Calculated band gap, density and elastic constant C11 for crystals of space group P4/mmm that contain oxygen

This table lists the band gap, density and elastic constant C11 of 9 crystals of space group P4/mmm that contain oxygen, as calculated with r2SCAN in the unnamed plane-wave code.

\begin{tabular}{lrrr}
\hline
crystal & band gap (eV) & density (g/cm³) & C11 (GPa) \\
\hline
Sr3MgO4 & 3.7 & 4.67 & 176.83 \\
LaYAl2O6 & 3.7 & 6.02 & 378.32 \\
YCd4PO4 & 0.4 & 6.40 & 173.07 \\
YCd4AsO4 & 0.3 & 6.68 & 162.56 \\
YCd4SbO4 & 0.3 & 6.73 & 139.24 \\
CaSn2PbO6 & 2.4 & 7.28 & 320.64 \\
YCd4BiO4 & 0.0 & 7.35 & 124.82 \\
Cs2TaNbO6 & 1.7 & 7.57 & 366.18 \\
Ba3Hf2PbO9 & 1.3 & 8.30 & 303.27 \\
\hline
\end{tabular}

The table shows a tendency for a higher elastic constant C11 to go along with a larger band gap. Compared with Sr3MgO4, Cs2TaNbO6 has the higher elastic constant C11 (366.18 GPa against 176.83 GPa), yet its band gap, at 1.7 eV against 3.7 eV, is smaller.

With 378.32 GPa, LaYAl2O6 has the highest elastic constant C11 listed, while YCd4BiO4 has the lowest at 124.82 GPa. A mean elastic constant C11 of 149.92 GPa is found for the 4 crystals that contain cadmium, against 309.05 GPa for the others. The series YCd4PO4 173.07 GPa, YCd4AsO4 162.56 GPa, YCd4SbO4 139.24 GPa, YCd4BiO4 124.82 GPa changes one element down a group, and each step lowers the elastic constant C11.

These results do not establish that all of the crystals can be made, and some exist only on paper.